Each row of the table is one of 6 point defects in crystals that contain molybdenum. The columns give the distance to the site's neighbours, change in volume per atom, substitution energy and density of states near the Fermi level from LDA calculations. Quantum ESPRESSO 7.5 was used for all of them.

| crystal | crystal structure | defect | mean distance to neighbours (Å) | change in volume (%) | substitution energy (eV) | DOS within 0.4 eV of the Fermi level (states/eV per atom) |
|---|---|---|---|---|---|---|
| WMoB4 | R3m | S-doped, cell of 24 atoms | 2.0403 | 2.6 | 2.026 | 0.26 |
| MoSiC2 | P3m1 | As-doped, cell of 32 atoms | 2.4106 | 2.9 | 0.732 | 0.38 |
| TaWMo3P5 | P3m1 | C-doped, cell of 40 atoms | 2.3311 | −1.3 | 2.079 | 0.39 |
| MoP | WC type | C-doped, cell of 36 atoms | 2.3172 | −1.5 | 2.417 | 0.40 |
| Mo | bcc | W-doped, cell of 32 atoms | 2.6970 | 0.1 | −0.014 | 0.63 |
| TiAl3Mo3 | R3 | V-doped, cell of 35 atoms | 2.6896 | −0.6 | 0.099 | 0.77 |

The substitution energy and the distance to the site's neighbours tend to move in opposite directions. A higher substitution energy mostly comes with a smaller distance to the site's neighbours. Compare C-doped TaWMo3P5 with S-doped WMoB4. The substitution energy of C-doped TaWMo3P5 is higher, 2.079 eV against 2.026 eV. But the distance to the site's neighbours of C-doped TaWMo3P5 is larger, 2.3311 Å against 2.0403 Å. Of all crystals in the table, W-doped Mo has the largest distance to the site's neighbours, at 2.6970 Å. The smallest distance to the site's neighbours belongs to S-doped WMoB4, at 2.0403 Å. Each defect is neutral. The reference for its energy is exchange of atoms with the pure elements.